Here you will find 13 films with (100) faces, each with its work function and surface energy. None of these values are measured. They come from PBE calculations run in VASP.

```
crystal           crystal structure    film  work function (eV)  surface energy (J/m²)
Ti2SeS(100)                    Imm2   8.4 Å               3.769                  1.327
WAs2(100)                      C2/m  16.0 Å               4.604                  1.101
Co2Si(100)                     Pnma   7.3 Å               4.484                  2.298
V3B2(100)                    P4/mbm   5.7 Å               4.073                  3.898
NiSi(100)                      Pnma   5.2 Å               4.921                  2.067
Pd3Pt2(100)                    C2/m   4.0 Å               5.114                  1.574
Cu3Sb(100)                     Pmmn   8.6 Å               4.329                  0.723
WMoSi4(100)                  P4/nmm   6.4 Å               4.792                  2.668
GaIn4Bi3As2(100)              I-4m2   9.2 Å               4.107                  0.266
TiIrSi2(100)                 Pmn2_1   5.9 Å               4.634                  1.375
Sc4AlN5(100)                   C2/m  18.2 Å               3.201                  3.306
HfSi(100)                      Pnma   6.9 Å               2.903                  2.392
Ta4NbC5(100)                   C2/m   9.1 Å               4.186                  3.264
```

Knowing the surface energy of a crystal in this table tells you little about its work function. Of the crystals listed, Pd3Pt2(100) has the largest work function (5.114 eV) and HfSi(100) the smallest (2.903 eV). Sc4AlN5(100) and Ta4NbC5(100) have nearly the same surface energy (3.306 J/m² and 3.264 J/m²) but clearly different work functions: 3.201 eV and 4.186 eV.